### Survey of maximum atomic spin moment and gap between filled and empty levels across point defects in crystals that contain chromium

The table below gives the maximum atomic spin moment and gap between filled and empty levels of 11 point defects in crystals that contain chromium, calculated with LDA in CP2K. The crystal structures were relaxed beforehand with r2SCAN, a different method from the one used for the values here.

```
crystal	crystal structure	defect	max. spin moment of an atom (μB)	gap between filled and empty levels (eV)
Mn2CrO4	C2/c	N-doped, cell of 28 atoms	4.5	0.28
ZnCr2Se4	spinel	Zn vacancy, cell of 27 atoms	3.2	0.00
CrGaO3	R3c	12.5% Ge	3.2	0.00
CrF3	R-3c	F vacancy, cell of 31 atoms	3.4	0.07
Cr2CdSe4	spinel	Pb-doped, cell of 28 atoms	3.4	0.00
Cr4AlCuSe8	F-43m	C interstitial, cell of 29 atoms	3.3	0.07
NaCrSe2	R-3m	I-doped, cell of 28 atoms	3.6	0.00
CrCuS2	R3m	Mn-doped, cell of 28 atoms	4.1	0.00
CaCrF4	I4/mcm	O-doped, cell of 24 atoms	4.0	0.70
MgMnCr4Se8	F-43m	Cr vacancy, cell of 27 atoms	4.5	0.00
NaCrO2	R-3m	Cr vacancy, cell of 27 atoms	2.6	0.32
```

There is no evident trend linking the maximum atomic spin moment to the gap between filled and empty levels across these entries.